The following table gives calculated band gap and electron affinity for 6 films with (100) faces. The calculations used PBE and were carried out in SIESTA 5.4.2.

| crystal | crystal structure | film | band gap (eV) | electron affinity (eV) |
|---|---|---|---|---|
| ZrO2(100) | P4_2/nmc | 9.0 Å | 2.82 | 2.1 |
| La4S3N2(100) | Pnnm | 10.2 Å | 1.08 | 3.1 |
| Si3GeSn2(100) | Imm2 | 6.2 Å, H-capped | 0.96 | 3.6 |
| SiGe(100) | Pmna | 7.9 Å, H-capped | 1.22 | 3.4 |
| ZrTiO4(100) | Pmma | 7.8 Å | 2.37 | 4.1 |
| Al3B2P5(100) | Imm2 | 3.6 Å | 1.43 | 4.0 |

Comparing the band gap column with the electron affinity column, we find no clear pattern between the two.